### Crystals of space group P-43m that contain sulfur: band gap and volume per atom

The table below holds 9 crystals of space group P-43m that contain sulfur. Its columns give the band gap and volume per atom. The values come from calculations with SCAN in GPAW.

```
crystal,band gap (eV),volume per atom (Å³)
Li3NbS4,3.13,27.700
NbAg3S4,1.86,27.254
Cd4SeS3,1.29,25.922
Mg4Se3S,3.39,25.247
MgCd3S4,2.05,24.434
ZnCd3S4,1.67,23.506
Mg3CdS4,3.26,23.173
Zn4SeS3,2.38,20.100
Be4SeS3,3.13,15.102
```

Compare the band gap with the volume per atom. No clear pattern connects the two in this table. The largest volume per atom in the table is that of Li3NbS4. The smallest is that of Be4SeS3.